**Substitution energy, distance to the site's neighbours and change in volume per atom across a set of cadmium-doped crystals that contain aluminium**

The table below lists the calculated substitution energy, distance to the site's neighbours and change in volume per atom of 16 cadmium-doped crystals that contain aluminium, obtained with PBEsol in the unnamed code.

| crystal | crystal structure | defect | substitution energy (eV) | mean distance to neighbours (Å) | change in volume (%) |
|---|---|---|---|---|---|
| AlGa2SbAs2 | P3m1 | Cd-doped, cell of 24 atoms | 0.8 | 2.6197 | 0.88 |
| NbAl3 | I4/mmm | Cd-doped, cell of 36 atoms | 1.0 | 2.8482 | 0.90 |
| TiAlCu2 | Heusler | Cd-doped, cell of 32 atoms | 0.8 | 2.6576 | 0.97 |
| NbAlRu2 | Heusler | Cd-doped, cell of 32 atoms | 2.4 | 2.7261 | 1.00 |
| Nb2AlC | P6_3/mmc | Cd-doped, cell of 32 atoms | 1.0 | 3.0053 | 1.04 |
| Al3In | I4/mmm | Cd-doped, cell of 32 atoms | 0.1 | 3.0173 | 1.07 |
| AlPd | CsCl type | Cd-doped, cell of 32 atoms | 0.9 | 2.7522 | 1.20 |
| GaAl3As4 | P-3m1 | Cd-doped, cell of 32 atoms | 1.1 | 2.7403 | 1.34 |
| AlCo2Si2 | P-3m1 | Cd-doped, cell of 45 atoms | 2.4 | 2.4623 | 1.36 |
| AlNi7 | Fm-3m | Cd-doped, cell of 32 atoms | 2.4 | 2.5408 | 1.65 |
| Zn2Al7 | P-31m | Cd-doped, cell of 27 atoms | 0.4 | 2.8740 | 1.82 |
| Ti2Al2NiCu2Ir | P-4m2 | Cd-doped, cell of 32 atoms | 1.3 | 2.6598 | 2.04 |
| Al6CoNiCu2 | P3m1 | Cd-doped, cell of 30 atoms | 1.3 | 2.6967 | 2.49 |
| AlIn3N4 | P-43m | Cd-doped, cell of 32 atoms | 4.9 | 2.2246 | 2.66 |
| AlAgO2 | Pna2_1 | Cd-doped, cell of 32 atoms | 6.7 | 2.1515 | 2.73 |
| Al4Bi2O9 | Pbam | Cd-doped, cell of 30 atoms | 7.3 | 2.1823 | 4.76 |

The largest distance to the site's neighbours in the table belongs to Cd-doped Al3In (3.0173 Å), and the smallest to Cd-doped AlAgO2 (2.1515 Å). Looking down the table, the crystals with a higher substitution energy mostly show a smaller distance to the site's neighbours. Cd-doped GaAl3As4 does not fit this tendency: its substitution energy is higher than that of Cd-doped AlGa2SbAs2 (1.1 eV against 0.8 eV), yet its distance to the site's neighbours is larger (2.7403 Å against 2.6197 Å). Splitting the table helps here: the 3 crystals that contain niobium average 2.8599 Å in distance to the site's neighbours, the remaining ones 2.5830 Å. All defects considered here are neutral. Their energies are for atoms exchanged with the pure elements.